**Table of mean nearest-neighbour distance and band gap for sheets that contain fluorine**

Using the unnamed code with PBE+D3(BJ), I obtained the mean nearest-neighbour distance and band gap of 6 sheets that contain fluorine, listed in the table below.

```
crystal           form  mean nearest-neighbour distance (Å)  band gap (eV)
BiSbN2F2  single layer                                 2.09            1.8
Sc2Br3F3      5 layers                                 2.28            0.2
BaSnF4        2 layers                                 2.34            3.4
CaBiS2F       2 layers                                 2.51            0.5
KYI2F2    single layer                                 2.64            0.0
SrIF          2 layers                                 2.81            4.5
```

In this set, the band gap is largest for SrIF and smallest for KYI2F2. For these crystals, knowing the band gap says little about the mean nearest-neighbour distance.